Calculated values of the band gap and electronic permittivity are presented for 8 crystals of three elements. The calculations were carried out with VASP 6.6.1 at the PBE+D4 level. Prior to these calculations, all structures were relaxed using PBE.

| crystal | structure | band gap (eV) | electronic relative permittivity |
|---|---|---|---|
| AsH4F | P6_3mc | 4.9 | 1.6 |
| H4NF | P6_3mc | 5.9 | 1.8 |
| SrClF | P4/nmm | 5.9 | 2.9 |
| BaClF | P4/nmm | 5.4 | 2.9 |
| CaMgH4 | P2_1/m | 2.4 | 4.6 |
| Be4SeS3 | P-43m | 2.7 | 5.5 |
| Be2SeS | P-4m2 | 2.5 | 5.7 |
| Be4Se3S | P-43m | 2.6 | 5.8 |

The mean band gap is 5.5 eV for the 4 crystals that contain fluorine and 2.5 eV for all others. In broad terms, the electronic permittivity tends to be lower where the band gap is larger. Comparing SrClF with AsH4F illustrates a departure from the trend. With a band gap of 5.9 eV against 4.9 eV, SrClF might be expected to follow the pattern, yet its electronic permittivity of 2.9 is higher than the 1.6 found for AsH4F. Band gaps from PBE+D4 are usually underestimated in comparison with measurement.